Table of birefringence and mean nearest-neighbour distance for crystals that contain nitrogen

In the following table, 17 crystals that contain nitrogen are compared by their birefringence and mean nearest-neighbour distance, as calculated with r2SCAN+D4 in the unnamed plane-wave code. Values of the mean atomic mass come from the chemical formula alone and are not outputs of the calculations.

| crystal | birefringence, extraordinary less ordinary index | mean nearest-neighbour distance (Å) | mean atomic mass (u) |
|---|---|---|---|
| Li4HN (I4_1/a) | −0.135 | 1.93 | 7.13 |
| SiBPN4 (R3) | −0.018 | 1.49 | 17.99 |
| Al4CN2O (I-42m) | −0.014 | 1.90 | 20.49 |
| Zn2GaPN4 (I-4) | −0.013 | 1.78 | 35.94 |
| Ga4CN2O (I-42m) | −0.002 | 1.95 | 41.86 |
| CuBC4N4 (P-43m) | 0.000 | 1.27 | 17.84 |
| Al3InN4 (P-43m) | 0.000 | 1.93 | 31.47 |
| AlN (zinc blende) | 0.000 | 1.89 | 20.49 |
| AlIn3N4 (P-43m) | 0.000 | 2.00 | 53.43 |
| GaN (zinc blende) | 0.000 | 1.94 | 41.87 |
| SiC2N4 (Pn-3m) | 0.000 | 1.27 | 15.45 |
| LiH2N (I-4) | 0.013 | 1.28 | 5.74 |
| GaN (wurtzite) | 0.034 | 1.94 | 41.87 |
| BN (wurtzite) | 0.038 | 1.56 | 12.41 |
| AlN (wurtzite) | 0.047 | 1.88 | 20.49 |
| MgBe2N2 (P-3m1) | 0.060 | 1.85 | 14.07 |
| AlN (P6_3/mmc) | 0.092 | 1.90 | 20.49 |

Within this set, the mean nearest-neighbour distance does not follow the birefringence in any recognizable way.

It remains open, from calculations like these, whether each crystal can be made. Some of them exist only on paper.